Computed density and band gap for crystals of space group Fd-3m

The table below lists density and band gap for 11 crystals of space group Fd-3m, calculated with LDA in GPAW.

| crystal | density (g/cm³) | band gap (eV) |
|---|---|---|
| CoRh | 11.23 | 0.0 |
| InAg | 9.54 | 0.0 |
| Bi2O3 | 9.31 | 2.4 |
| AlTlO2 | 6.98 | 2.1 |
| Ge3N4 | 6.64 | 2.1 |
| LiCd | 5.84 | 0.0 |
| Si3N4 | 4.06 | 3.3 |
| RbAlO2 | 3.77 | 3.4 |
| CsAlS2 | 2.96 | 1.8 |
| CO2 | 2.37 | 3.9 |
| SiO2 | 1.95 | 5.3 |

Crystals with a larger band gap tend to have a lower density, though not without exceptions. Bi2O3 goes against this: its band gap is larger than that of LiCd (2.4 eV against 0.0 eV), yet its density is higher (9.31 g/cm³ against 5.84 g/cm³). Si3N4 and CsAlS2 are another exception: Si3N4 has the larger band gap (3.3 eV against 1.8 eV), yet its density is higher (4.06 g/cm³ against 2.96 g/cm³).